## Computed mean nearest-neighbour distance, minimum direct gap and electron affinity of films that contain oxygen

The values in this table are mean nearest-neighbour distance, minimum direct gap and electron affinity for 13 films that contain oxygen, calculated in GPAW at the PBEsol level.

| crystal | crystal structure | film | mean nearest-neighbour distance (Å) | minimum direct gap (eV) | electron affinity (eV) |
|---|---|---|---|---|---|
| SrO(110) | rock salt | 5.4 Å | 2.4832 | 1.081 | 1.8 |
| Ca2SnO4(010) | Pbam | 4.8 Å | 2.0981 | 2.709 | 2.3 |
| Y2Si2O7(010) | P2_1/c | 10.8 Å | 1.7404 | 4.202 | 2.3 |
| YAlO3(11-20) | R-3c | 7.9 Å | 1.9334 | 4.000 | 2.5 |
| SiO2(010) | Cc | 4.4 Å | 1.6388 | 5.449 | 2.9 |
| Y2TeO6(10-11) | R-3 | 19.5 Å | 1.9695 | 2.923 | 3.1 |
| Y2TeO2(100) | I4/mmm | 3.9 Å | 2.2733 | 1.296 | 3.2 |
| Al2O3(001) | C2/m | 16.4 Å | 1.7812 | 2.796 | 3.9 |
| Na2ZnSnO4(010) | C2/m | 4.7 Å | 2.0390 | 0.322 | 3.9 |
| HfO2(001) | Pbca | 5.0 Å | 2.0099 | 3.167 | 4.2 |
| Ge2PNO(010) | Cc | 12.4 Å | 1.8995 | 1.343 | 4.4 |
| ZnO(001) | rock salt | 8.5 Å | 2.1180 | 2.236 | 4.4 |
| HfTiTeO3(001) | – | 7 Å, Te at the surface | 2.0789 | 0.785 | 4.7 |

Of all the entries, SrO(110) comes out with the largest mean nearest-neighbour distance (2.4832 Å) and SiO2(010) with the smallest (1.6388 Å). In most cases, a crystal whose minimum direct gap is larger has a mean nearest-neighbour distance that is smaller. The trend does not hold everywhere. Y2TeO2(100) has a larger minimum direct gap than Na2ZnSnO4(010) (1.296 eV vs. 0.322 eV), and still its mean nearest-neighbour distance (2.2733 Å) is larger than that of Na2ZnSnO4(010) (2.0390 Å). HfO2(001) and Ge2PNO(010) are another exception: HfO2(001) has the larger minimum direct gap of the two (3.167 eV against 1.343 eV), yet its mean nearest-neighbour distance is larger, at 2.0099 Å compared with 1.8995 Å for Ge2PNO(010).